**Computed band gap, Young's modulus and elastic constant C13 of crystals that contain germanium**

Collected below are the band gap, Young's modulus and elastic constant C13 of 9 crystals that contain germanium, obtained from vdW-DF-cx calculations carried out with SIESTA 5.4.2. The column for mean atomic mass stands apart from the others, being derived from the formula rather than calculated.

```
crystal  structure  band gap (eV)  mean atomic mass (u)  Young's modulus (GPa)  C13 (GPa)
GeSe2    CdI2 type           0.00                  76.9                  52.15       32.5
GeTe           R3m           0.57                 100.1                  92.27       39.1
GePbSeS        R3m           0.24                  97.7                  86.25       43.4
GePbO2        P4mm           0.89                  78.0                  56.61       27.2
GeSnPb2      P-4m2           0.00                 151.4                  38.88       30.9
GeS2         I-42d           1.83                  45.6                  43.02       28.7
Si3Ge        P-4m2           0.35                  39.2                 138.52       54.0
ZnGeN2         R3m           0.00                  41.5                 195.62       81.0
GeSnO2        P4mm           0.60                  55.8                  57.61       12.9
```

The highest Young's modulus in the table, 195.62 GPa, belongs to ZnGeN2, whereas GeSnPb2 has the lowest, 38.88 GPa. A higher Young's modulus generally goes along with a higher elastic constant C13 in this table. Counter to this trend, the Young's modulus of GeSnO2 (57.61 GPa) is higher than that of GeSnPb2 (38.88 GPa), and yet the elastic constant C13 of GeSnO2 (12.9 GPa) is lower than that of GeSnPb2 (30.9 GPa).